# Crystals of the ReO3 type compared by density and lattice parameter a

The following table gives calculated density and lattice parameter a for 11 crystals of the ReO3 type. The calculations used PET-OMat-S and were carried out in UPET. Unlike the other columns, the mean atomic mass needs no calculation, since the formula alone determines it.

```
crystal  mean atomic mass (u)  density (g/cm³)  a (Å)
BH3                      3.46              1.0   2.81
AlF3                    20.99              2.9   3.64
InH3                    29.46              3.4   3.85
TlH3                    51.85              5.7   3.93
TiF3                    26.22              2.8   3.95
ScF3                    25.49              2.5   4.07
InF3                    42.95              3.9   4.19
BiH3                    53.00              4.7   4.22
Cu3P                    55.40              4.4   4.36
Cu3As                   66.39              4.7   4.55
YBr3                    82.15              3.1   5.58
```

In most rows, a higher mean atomic mass is paired with a larger lattice parameter a. Treat this as a tendency, not a rule. InH3 and ScF3 go against this tendency. The mean atomic mass of InH3 (29.46 u) is higher than that of ScF3 (25.49 u), yet its lattice parameter a (3.85 Å) is smaller than the lattice parameter a of ScF3 (4.07 Å). Averaged over the 4 crystals that contain hydrogen, the lattice parameter a is 3.70 Å, compared with 4.33 Å for the remaining crystals. Of the crystals listed, YBr3 has the largest lattice parameter a (5.58 Å) and BH3 has the smallest lattice parameter a (2.81 Å).